You'll find 8 crystals that contain molybdenum listed below together with their mean nearest-neighbour distance and elastic constant C44, each calculated with EAM using LAMMPS 22 Jul 2025.

```
crystal,structure,mean nearest-neighbour distance (Å),C44 (GPa)
CoNi2Mo,F-43m,2.5341,96
AlPtMo6,Pm-3,2.5999,88
TiFe2Mo,P4/mmm,2.6047,97
W5Mo3,R32,2.6251,147
Ta2CoMo,Heusler,2.7392,86
Ta5CoMo4,P4/mmm,2.7465,92
TiTaMo2,Heusler,2.7778,101
Ta3Mo,P4/mmm,2.8222,93
```

There is no obvious link between the mean nearest-neighbour distance and the elastic constant C44 here. Of all the crystals here, W5Mo3 has the highest elastic constant C44 (147 GPa) and Ta2CoMo the lowest (86 GPa).